Listed here are 6 cerium-doped crystals with their distance to the site's neighbours, change in volume per atom and density of states near the Fermi level. I obtained every value from r2SCAN calculations run in the unnamed plane-wave code.

```
crystal  crystal structure                      defect  mean distance to neighbours (Å)  change in volume (%)  DOS within 0.4 eV of the Fermi level (states/eV per atom)
WSi2                I4/mmm  Ce-doped, cell of 27 atoms                           2.7578                 5.167                                                      0.294
HfN              rock salt  Ce-doped, cell of 32 atoms                           2.3900                 2.168                                                      0.336
MoN               P6_3/mmc  Ce-doped, cell of 32 atoms                           2.3636                 3.081                                                      0.388
TiN              rock salt  Ce-doped, cell of 32 atoms                           2.2723                 4.578                                                      0.414
W                      bcc  Ce-doped, cell of 32 atoms                           2.7771                 1.203                                                      0.452
Nb                     bcc  Ce-doped, cell of 32 atoms                           2.9013                 0.741                                                      1.348
```

Where the density of states near the Fermi level is higher, the change in volume per atom tends to be smaller. The tendency does not hold for Ce-doped TiN and Ce-doped HfN. Although Ce-doped TiN has the higher density of states near the Fermi level, 0.414 states/eV per atom compared with 0.336 states/eV per atom, its change in volume per atom of 4.578 % is larger than the 2.168 % of Ce-doped HfN. Ce-doped Nb has the highest density of states near the Fermi level in the table, at 1.348 states/eV per atom, and Ce-doped WSi2 the lowest, at 0.294 states/eV per atom.